**Calculated surface energy and mean nearest-neighbour distance of films with (100) faces that contain lead**

This table collects the calculated surface energy and mean nearest-neighbour distance of 14 films with (100) faces that contain lead. UPET serves for all calculations, which use PET-MAD-S 1.6.

\begin{tabular}{lrrrr}
\hline
crystal & crystal structure & film & surface energy (J/m²) & mean nearest-neighbour distance (Å) \\
\hline
PbBrF(100) & P4/nmm & 4.1 Å & 0.2 & 2.5241 \\
Pb5Se2S3(100) & Imm2 & 4.3 Å & 0.2 & 2.7321 \\
CdPbS2(100) & Pmn2\_1 & 7.7 Å & 0.3 & 2.5181 \\
PbS2(100) & I4/mcm & 12.1 Å & 0.4 & 2.3846 \\
CdPb2S3(100) & Immm & 8.0 Å & 0.4 & 2.5729 \\
PbClF(100) & P4/nmm & 6.1 Å & 0.4 & 2.5858 \\
PbCl2(100) & Pnma & 11.3 Å & 0.4 & 2.8015 \\
AuSn2Pb2(100) & Aea2 & 13.9 Å & 0.4 & 2.8369 \\
SnPbTeS(100) & Pmmn & 6.5 Å & 0.5 & 2.8516 \\
Pb3SeS2(100) & C2/m & 6.4 Å & 0.5 & 2.7134 \\
Pd2PbAs2(100) & P4/nmm & 6.6 Å & 0.5 & 2.5772 \\
SnPb4Se5(100) & I4/mmm & 6.6 Å & 0.6 & 2.8566 \\
SnPb2Se3(100) & Immm & 6.4 Å & 0.6 & 2.9155 \\
Sc3Pb(100) & I4/mmm & 6.5 Å & 1.2 & 3.0904 \\
\hline
\end{tabular}

A higher surface energy mostly goes with a larger mean nearest-neighbour distance in this set. One exception is PbS2(100): its surface energy is higher than that of Pb5Se2S3(100) (0.4 J/m² against 0.2 J/m²), yet its mean nearest-neighbour distance is smaller (2.3846 Å against 2.7321 Å). With 3.0904 Å, Sc3Pb(100) reaches the largest mean nearest-neighbour distance of the set. PbS2(100) marks the other end with 2.3846 Å.